Below are 16 point defects in crystals that contain selenium with their distance to the site's neighbours and maximum gap near the Fermi level, all computed at the PBEsol level using GPAW 26.7.0.

\begin{tabular}{lrrrr}
\hline
crystal & crystal structure & defect & mean distance to neighbours (Å) & max. gap near the Fermi level (eV) \\
\hline
CdCu2SiSe4 & I-4 & Bi-doped, cell of 32 atoms & 2.818 & 0.49 \\
VCu3Se4 & P-43m & Pb-doped, cell of 32 atoms & 2.799 & 0.59 \\
ZrPtSe2S2 & – & 12.5\% Cl, sheet & 2.768 & 0.47 \\
MgSc2Se4 & I4\_1/amd & Cl-doped, cell of 28 atoms & 2.730 & 1.07 \\
Ga2TeSe & – & 12.5\% Cd, sheet & 2.720 & 0.89 \\
Ge2TeSe & – & 5.56\% Li, sheet & 2.719 & 0.53 \\
SnSeS & I4\_1md & In-doped, cell of 24 atoms & 2.689 & 0.32 \\
In4Se3S & – & 25\% Cd, sheet & 2.630 & 1.12 \\
RbAu3Se2 & P-3m1 & 8.33\% Sb & 2.618 & 0.86 \\
BaGa4Se7 & Pc & Sb-doped, cell of 24 atoms & 2.615 & 0.70 \\
Ga4Te2SeS & – & 12.5\% Ge, sheet & 2.587 & 0.77 \\
WSeS & – & 8.33\% As, sheet & 2.558 & 1.74 \\
HfSe2 & – & 12.5\% P, sheet & 2.540 & 0.25 \\
Cd2SeS & P3m1 & 6.25\% Ga & 2.462 & 0.52 \\
Zn2SeS & P3m1 & 5.56\% Al & 2.350 & 1.23 \\
CdSe & wurtzite & 12.5\% Be & 2.303 & 0.77 \\
\hline
\end{tabular}

For these crystals, knowing the distance to the site's neighbours says little about the maximum gap near the Fermi level.